Values of density of states near the Fermi level and lattice parameter a for crystals of space group F-43m that contain nickel

This table covers 7 crystals of space group F-43m that contain nickel. For each it gives density of states near the Fermi level and lattice parameter a, as calculated with LDA using VASP.

| crystal | DOS within 0.2 eV of the Fermi level (states/eV per atom) | a (Å) |
|---|---|---|
| NiAu2Sn | 0.5 | 6.366 |
| TiNi5 | 1.0 | 6.409 |
| NiCuAgSn | 0.4 | 6.126 |
| NiAg2Sn | 0.4 | 6.302 |
| ZrZnNi4 | 0.6 | 6.621 |
| HfNi5 | 1.1 | 6.516 |
| NiCu2Sn | 0.4 | 5.912 |

Where the density of states near the Fermi level is higher, the lattice parameter a is mostly larger as well. One exception is TiNi5 against ZrZnNi4. TiNi5 has the higher density of states near the Fermi level (1.0 states/eV per atom against 0.6 states/eV per atom), but its lattice parameter a is smaller: 6.409 Å against 6.621 Å. Of these crystals, 4 contain tin. Their mean lattice parameter a is 6.176 Å, against 6.515 Å for the others. The lattice parameter a grows at every step along NiCu2Sn 5.912 Å, NiAg2Sn 6.302 Å, NiAu2Sn 6.366 Å, where one element moves down its group. Of these crystals, ZrZnNi4 has the largest lattice parameter a, at 6.621 Å. NiCu2Sn has the smallest lattice parameter a, at 5.912 Å.